For 11 point defects in crystals that contain silicon, I give the density of states near the Fermi level and substitution energy below. These are calculated values, obtained with LDA as implemented in CP2K 2026.2.

```
crystal     crystal structure                                                             defect  DOS within 0.4 eV of the Fermi level (states/eV per atom)  substitution energy (eV)
TiCoNiSi6                I4mm                                         Mn-doped, cell of 36 atoms                                                       0.40                      1.19
CaSi2                    R-3m                                          Y-doped, cell of 36 atoms                                                       0.30                     -0.31
CoNi3Si8                 Cmmm                                         As-doped, cell of 24 atoms                                                       0.24                      1.11
NiSi2                fluorite                                         Co-doped, cell of 24 atoms                                                       0.24                     -0.74
Si3Ge2SnC2               Pmm2  Sb-doped, +3% biaxial strain in the (001) plane, cell of 32 atoms                                                       0.23                      0.00
Si4Ge3C                   R3m                                         Co-doped, cell of 32 atoms                                                       0.17                      1.08
Si3Ge2C                  P3m1                                         Sb-doped, cell of 24 atoms                                                       0.16                      1.17
Si3Ge2Sn                 P3m1                                         Sb-doped, cell of 24 atoms                                                       0.16                      0.48
SiSn                     P3m1                                         Pb-doped, cell of 24 atoms                                                       0.14                      0.39
SiGe3Sn2                 P3m1                                         In-doped, cell of 24 atoms                                                       0.14                      0.40
Si2Ge5Sn                 P3m1                                          P-doped, cell of 32 atoms                                                       0.13                      0.27
```

Across this table, knowing the density of states near the Fermi level says little about the substitution energy. I find the highest density of states near the Fermi level for Mn-doped TiCoNiSi6 (0.40 states/eV per atom) and the lowest for P-doped Si2Ge5Sn (0.13 states/eV per atom). The crystals that contain nickel, 3 in number, average 0.29 states/eV per atom in density of states near the Fermi level, while the rest average 0.18 states/eV per atom.

The defects carry no charge, and atoms are exchanged with the pure elements in the energies given.